For 14 crystals of two elements, LDA calculations in ABINIT 10.8.3 yield the volume per atom and minimum direct gap shown in the table.

```
crystal,volume per atom (Å³),minimum direct gap (eV)
LiF (rock salt),7.4,9.8
SiO2 (P3_221),12.2,6.2
AlN (rock salt),8.0,6.2
SiO2 (rutile),7.6,6.0
LiCl (zinc blende),18.9,5.9
SiO2 (P6_222),13.4,5.8
CsCl (CsCl type),31.2,5.0
BN (Fmm2),8.8,4.5
TiO2 (P3_121),19.1,3.6
BaO (zinc blende),24.7,3.5
K2S (P6_3/mmc),25.7,2.3
Si7Ge (P-4m2),19.9,0.5
SiSn (R-3m),26.2,0.4
Si7Sn (P-4m2),21.1,0.2
```

The minimum direct gap and the volume per atom mostly move in opposite directions across the table. One exception is CsCl compared with Si7Ge. Its minimum direct gap is larger (5.0 eV against 0.5 eV), while its volume per atom is larger (31.2 Å³ against 19.9 Å³). LDA tends to give slightly smaller volumes than measured, and therefore slightly higher densities.